The table lists gap between filled and empty levels and substitution energy for 15 tellurium-doped crystals that contain selenium, calculated with r2SCAN in VASP.

```
crystal,crystal structure,defect,gap between filled and empty levels (eV),substitution energy (eV)
K3BaSe2Cl,P4/mmm,"Te-doped, cell of 28 atoms",0.00,3.040
InCuSe2,I-42d,"Te-doped, cell of 32 atoms",0.00,2.986
ThSeO,P4/nmm,"Te-doped, cell of 24 atoms",1.13,1.302
Zn5HgSeS5,P3m1,"Te-doped, cell of 48 atoms",1.41,1.172
ScZrAgSe4,Imma,"Te-doped, cell of 56 atoms",0.48,0.887
AlCuSe2,I-42d,"Te-doped, cell of 32 atoms",1.48,0.849
In3AgP2Se2,P-4m2,"Te-doped, cell of 32 atoms",0.00,0.838
ZnCdSe2,P3m1,"Te-doped, cell of 32 atoms",0.97,0.756
CdSe,rock salt,"Te-doped, cell of 54 atoms",0.00,0.698
Ga2Se2S,Imm2,"Te-doped, cell of 45 atoms",1.79,0.660
Mo3Se4,R-3,"Te-doped, cell of 28 atoms",0.03,0.534
Cd3Hg3Se5S,P3m1,"Te-doped, cell of 36 atoms",0.09,0.486
Ag2HgSiSe2S2,C2,"Te-doped, cell of 32 atoms",0.51,0.448
Cd4Hg2Se5S,P3m1,"Te-doped, cell of 36 atoms",0.23,0.417
Ag2HgSnSe2S2,C2,"Te-doped, cell of 32 atoms",0.07,0.301
```

These entries show no clear dependence of the substitution energy on the gap between filled and empty levels. The defects are neutral, and their energies refer to atoms exchanged with the pure elements.